For 9 crystals that contain molybdenum, we compute the densities of states near the Fermi level with PBE, using GPAW 26.7.0, and collect the results in the table below. Before these calculations, we relax the crystal structures with PBEsol. The column for mean atomic mass needs no calculation, since the formula alone determines it.

| crystal | structure | DOS within 0.2 eV of the Fermi level (states/eV per atom) | mean atomic mass (u) |
|---|---|---|---|
| MoC | NiAs type | 0.375 | 53.98 |
| HfMo2CN2 | P3m1 | 0.477 | 68.40 |
| W4MoN5 | P-6m2 | 0.519 | 90.13 |
| Nb2WMo | Cmmm | 0.615 | 116.40 |
| CrMoC | I-4m2 | 0.682 | 53.32 |
| Rh3Mo | P6_3/mmc | 0.808 | 101.17 |
| TiTaMo | Imma | 0.854 | 108.26 |
| FeCu2MoSb2 | P4mm | 1.015 | 87.07 |
| ZrTiMoC | P6_3mc | 1.150 | 61.76 |

The density of states near the Fermi level ranges from 0.375 states/eV per atom for MoC up to 1.150 states/eV per atom for ZrTiMoC. For this set of crystals, knowing the density of states near the Fermi level tells us little about the mean atomic mass.